The table below lists the effective electron mass and band gap of 17 crystals that contain oxygen, as calculated with WC in SIESTA. Relaxation of the crystal structures had been carried out beforehand with PBEsol. Unlike the other columns, the mean atomic mass was taken from the formula rather than calculated.

\begin{tabular}{lrrrr}
\hline
crystal & structure & mean atomic mass (u) & electron mass (mₑ) & band gap (eV) \\
\hline
Sr2ScNbO6 & P4/mmm & 41 & 0.4 & 0.73 \\
TiSnPb2O6 & P4mm & 68 & 0.8 & 1.67 \\
Na8Ti3SnO12 & C2 & 27 & 0.9 & 2.95 \\
LaIn2AsO6 & P-3m1 & 54 & 1.0 & 1.12 \\
Si2GeSnO8 & P-1 & 31 & 0.3 & 2.28 \\
YNbO4 & P2/c & 41 & 1.9 & 3.33 \\
Al2Ga2GeO8 & C2/m & 30 & 0.3 & 2.89 \\
NbIn2SbO8 & P2 & 48 & 0.4 & 2.32 \\
HfSi2GeO8 & I-4m2 & 36 & 0.4 & 1.38 \\
Ga2O3 & R-3c & 37 & 0.2 & 2.59 \\
Sr3ZrHfO7 & I4mm & 54 & 0.5 & 3.21 \\
LaYAl2O6 & P3m1 & 38 & 0.4 & 2.70 \\
LaIn2SbO6 & P-3m1 & 59 & 0.6 & 0.79 \\
SrHf2PbO6 & Pmm2 & 75 & 0.7 & 3.40 \\
Mg4SiGeO8 & P3m1 & 23 & 0.4 & 3.90 \\
Sr2ScNbO6 & I4/mmm & 41 & 0.6 & 2.65 \\
Lu2ScTaO7 & Ama2 & 63 & 1.1 & 3.28 \\
\hline
\end{tabular}

Of the crystals in the table, Mg4SiGeO8 had the largest band gap, at 3.90 eV, and Sr2ScNbO6 (P4/mmm) the smallest, at 0.73 eV. The effective electron mass and the band gap did not appear to be related in any clear way for these crystals. The 3 crystals that contain indium had a mean band gap of 1.41 eV, compared with 2.64 eV for the others.